For 10 crystals of space group R3m, the mean nearest-neighbour distance and density were calculated with MACE-MPA-0+D3(BJ) using MACE 0.3.16. The results are given below. No calculation is involved in the mean atomic mass, which is determined by the formula.

```
crystal   mean nearest-neighbour distance (Å)  mean atomic mass (u)  density (g/cm³)
MgAlInO4                                 1.95                 32.87             4.83
Al4GaP5                                  2.36                 33.25             2.74
CsClO3                                   1.85                 43.27             3.52
GaAlAs2                                  2.45                 61.64             4.48
ZnHgS2                                   2.39                 82.52             6.06
GaInSe2                                  2.57                 85.62             5.25
In2PI                                    2.76                 96.88             4.87
ZnHgTeSe                                 2.61                118.14             6.80
Hg5Se2S3                                 2.60                125.71             7.60
Hg4Te3Se                                 2.78                158.02             7.72
```

Crystals with a higher mean atomic mass tend to have a larger mean nearest-neighbour distance. The tendency does not hold for Hg5Se2S3 and In2PI. Although Hg5Se2S3 has the higher mean atomic mass, 125.71 u compared with 96.88 u, its mean nearest-neighbour distance of 2.60 Å is smaller than the 2.76 Å of In2PI. MgAlInO4 and Al4GaP5 have nearly the same mean atomic mass (32.87 u and 33.25 u), but their mean nearest-neighbour distance differs clearly: 1.95 Å against 2.36 Å. The largest mean nearest-neighbour distance in the table belongs to Hg4Te3Se, at 2.78 Å. The smallest mean nearest-neighbour distance belongs to CsClO3, at 1.85 Å.